## Calculated density and volume per atom of crystals that contain yttrium

We calculate the density and volume per atom of 11 crystals that contain yttrium with PET-MAD-S 1.6 in UPET, and the table below gives the results. The formula alone gives the mean atomic mass, so this column is not a calculated result.

| crystal | structure | density (g/cm³) | volume per atom (Å³) | mean atomic mass (u) |
|---|---|---|---|---|
| YScAg2H8 | I-4 | 4.774 | 10.37 | 29.8 |
| YScO3 | P3m1 | 4.883 | 12.37 | 36.4 |
| Y2Sc2BN5 | I4/mmm | 4.660 | 12.42 | 34.9 |
| YBiO3 | P3m1 | 7.959 | 14.43 | 69.2 |
| YN | rock salt | 5.785 | 14.77 | 51.5 |
| YIr2 | cubic Laves | 14.602 | 17.94 | 157.8 |
| YGa3 | P6_3/mmc | 6.404 | 19.32 | 74.5 |
| NaY2ScS4 | C2/m | 3.792 | 20.47 | 46.7 |
| Cs2RbYF6 | Fm-3m | 4.118 | 22.35 | 55.4 |
| Y2MgGe2 | P4/mbm | 5.144 | 22.43 | 69.5 |
| Y4CdAs4S | R3m | 4.151 | 32.00 | 80.0 |

The volume per atom tends to rise with the mean atomic mass: where the mean atomic mass is higher, the volume per atom is mostly larger too. YBiO3 and NaY2ScS4 go against this tendency: YBiO3 has the higher mean atomic mass (69.2 u against 46.7 u), yet its volume per atom is smaller, 14.43 Å³ against 20.47 Å³.

Among the crystals that contain scandium, 4 in all, the mean volume per atom is 13.91 Å³. For the rest it is 20.46 Å³. Y4CdAs4S has the largest volume per atom in the table, 32.00 Å³, and YScAg2H8 has the smallest volume per atom, 10.37 Å³.